Here are the maximum shift of a host atom, outward shift of the neighbours and defect formation energy I calculated for 12 point defects in crystals that contain niobium, using PBEsol as implemented in VASP.

```
crystal,crystal structure,defect,max. shift of a host atom (Å),mean outward shift of neighbours (Å),defect formation energy (eV)
TaNb5C6,P-6,"Nb vacancy (site 2 of 4), cell of 35 atoms",1.017,0.4,6.592
TiNbO4,Pmma,"Ti vacancy, cell of 23 atoms",0.457,0.2,3.606
KNbO3,R3m,"O vacancy, cell of 34 atoms",0.323,0.2,4.656
NbSeS,–,"Se-on-Nb antisite, sheet, cell of 36 atoms",0.284,0.1,3.879
NbFeO4,P2/c,"Fe vacancy, cell of 23 atoms",0.240,0.2,3.838
NbCo4W,F-43m,"W-on-Co antisite, cell of 24 atoms",0.104,0.0,0.703
Li2NbSbO6,R-3,"Li vacancy, cell of 39 atoms",0.103,0.1,5.129
Nb2MoN3,P-6m2,"N vacancy (next to 3 Mo and 3 Nb), cell of 23 atoms",0.079,0.0,2.708
TiNbAlC,P-6m2,"Ti vacancy, +0.5% biaxial strain in the (0001) plane, cell of 31 atoms",0.077,0.1,5.176
TaNbCN,R3m,"C-on-N antisite, cell of 28 atoms",0.050,0.0,1.111
NbMoC2,Pmm2,"C vacancy (next to 4 Mo and 2 Nb), cell of 31 atoms",0.047,0.0,1.124
HfTa2NbC4,I4/mmm,"Nb-on-Ta antisite, cell of 32 atoms",0.013,0.0,0.084
```

The maximum shift of a host atom follows the outward shift of the neighbours fairly well, in the sense that crystals whose outward shift of the neighbours is larger mostly have a larger maximum shift of a host atom too. Not every pair fits, though. The Ti vacancy in TiNbAlC has an outward shift of the neighbours of 0.1 Å and the W-on-Co antisite in NbCo4W one of 0.0 Å, so the Ti vacancy in TiNbAlC is the one with the larger outward shift of the neighbours, and still its maximum shift of a host atom of 0.077 Å is smaller than the 0.104 Å of the W-on-Co antisite in NbCo4W. Of all the crystals in the table, the Nb vacancy in TaNb5C6 has the largest maximum shift of a host atom, at 1.017 Å, while the Nb-on-Ta antisite in HfTa2NbC4 has the smallest, at 0.013 Å.

The defect energies are for neutral defects, with atoms exchanged with the pure elements.